### Results for aluminium-doped crystals: maximum gap near the Fermi level and substitution energy

This table holds calculated maximum gap near the Fermi level and substitution energy for 10 aluminium-doped crystals. The method was PBE, run in VASP.

| crystal | crystal structure | defect | max. gap near the Fermi level (eV) | substitution energy (eV) |
|---|---|---|---|---|
| Ti2CoNiO6 | R3 | Al-doped, cell of 40 atoms | 0.462 | -4.7 |
| SiGe2Sn3N8 | Imm2 | Al-doped, cell of 28 atoms | 0.954 | -1.7 |
| SiSnC2 | R3m | Al-doped, cell of 28 atoms | 1.104 | 0.6 |
| MnZnS2 | Cm | Al-doped, cell of 32 atoms | 1.117 | 0.2 |
| Si3GeSn2N8 | Imm2 | Al-doped, cell of 28 atoms | 1.221 | 0.0 |
| CdZnS2 | P-4m2 | Al-doped, cell of 32 atoms | 1.395 | 0.1 |
| MgZnSe2 | R3m | Al-doped, cell of 28 atoms | 1.448 | 0.8 |
| Si3SnO8 | Immm | Al-doped, cell of 48 atoms | 3.288 | 0.4 |
| CaCdF4 | R-3m | Al-doped, cell of 24 atoms | 3.819 | 2.7 |
| Si3N4 | P6_3/m | Al-doped, cell of 28 atoms | 4.197 | 1.3 |

Al-doped Si3N4 has the largest maximum gap near the Fermi level in the table, at 4.197 eV. Al-doped Ti2CoNiO6 has the smallest, at 0.462 eV. Crystals with a larger maximum gap near the Fermi level mostly have a higher substitution energy as well. Al-doped CdZnS2 is an exception. Its maximum gap near the Fermi level is larger than that of Al-doped SiSnC2, 1.395 eV against 1.104 eV. Yet its substitution energy is lower, 0.1 eV against 0.6 eV.

The defects are neutral. Their energies are for atoms exchanged with the pure elements.